**Worked example: mean nearest-neighbour distance and density of states near the Fermi level of crystals of space group Pm**

Consider the 17 crystals of space group Pm in the table below, whose mean nearest-neighbour distance and density of states near the Fermi level have been obtained from LDA calculations run in CP2K.

\begin{tabular}{lrr}
\hline
crystal & mean nearest-neighbour distance (Å) & DOS within 0.2 eV of the Fermi level (states/eV per atom) \\
\hline
ZrTi2MoSi4 & 2.4674 & 0.52 \\
CoNi3Si3Ge & 2.2458 & 0.29 \\
Si6GeC & 2.1267 & 0.08 \\
NiCu4AgBi2 & 2.5092 & 0.39 \\
Si4Sn3C & 2.2108 & 0.18 \\
Cu3PS4 & 2.1611 & 0.36 \\
Fe3NiP4 & 2.1785 & 0.37 \\
Al3BSb2N2 & 1.9717 & 0.25 \\
Mg3Ni4Si3 & 2.3526 & 0.26 \\
InNi3Cu3Bi & 2.5183 & 0.53 \\
Ga3BSb2N2 & 2.0131 & 0.24 \\
CdCoSb2S2 & 2.3957 & 0.27 \\
NiAg2Sn & 2.6675 & 0.43 \\
Al2NiCu4Ag & 2.5133 & 0.34 \\
GaB3Sb2AsP & 2.1209 & 0.14 \\
Ni4Si3Ge & 2.2503 & 0.26 \\
In3BSb2N2 & 2.1698 & 0.17 \\
\hline
\end{tabular}

- The density of states near the Fermi level is highest for InNi3Cu3Bi, at 0.53 states/eV per atom, and lowest for Si6GeC, at 0.08 states/eV per atom.
- If we order the crystals by density of states near the Fermi level, the mean nearest-neighbour distance mostly increases along the list, so a higher density of states near the Fermi level tends to come with a larger mean nearest-neighbour distance.
- Cu3PS4 and Mg3Ni4Si3 go against this tendency. Cu3PS4 has the higher density of states near the Fermi level (0.36 states/eV per atom against 0.26 states/eV per atom), yet its mean nearest-neighbour distance is smaller: 2.1611 Å against 2.3526 Å.
- Consider Al3BSb2N2 0.25 states/eV per atom, Ga3BSb2N2 0.24 states/eV per atom, In3BSb2N2 0.17 states/eV per atom. Here one element moves down its group while the rest stays the same, and the density of states near the Fermi level drops with every step.